# Results of a calculation of band gaps for crystals that contain antimony

The following table gives calculated values of band gaps for 11 crystals that contain antimony. The calculations were carried out in GPAW at the PBE level. The mean atomic mass is included for comparison. It follows from the formula and is not an outcome of the calculations.

| crystal | structure | mean atomic mass (u) | band gap (eV) |
|---|---|---|---|
| SbAs | R3m | 98 | 0.000 |
| Al2GaIn4BSb8 | Cm | 98 | 0.000 |
| SrZrGaSb | Amm2 | 93 | 0.000 |
| SrZn2Sb2 | P-3m1 | 92 | 0.000 |
| Mg6Bi3Sb | Cm | 89 | 0.000 |
| KZnSb | P-6m2 | 75 | 0.334 |
| NbPb2SbO6 | Amm2 | 73 | 1.677 |
| AlB6Sb7 | Cm | 67 | 0.240 |
| BiSbO4 | I4_1/a | 66 | 2.200 |
| BaTaSbO6 | F-43m | 60 | 2.386 |
| Li2NbSbS6 | R3 | 42 | 0.221 |

Averaged over the 3 crystals that contain oxygen, the band gap comes to 2.088 eV, compared with 0.099 eV for the others. The mean atomic mass and the band gap broadly move in opposite directions, so that crystals whose mean atomic mass is higher usually have a smaller band gap. One pair that departs from this trend is NbPb2SbO6 and Li2NbSbS6. Although the mean atomic mass of NbPb2SbO6 is higher (73 u compared with 42 u), its band gap of 1.677 eV is larger than the 0.221 eV found for Li2NbSbS6.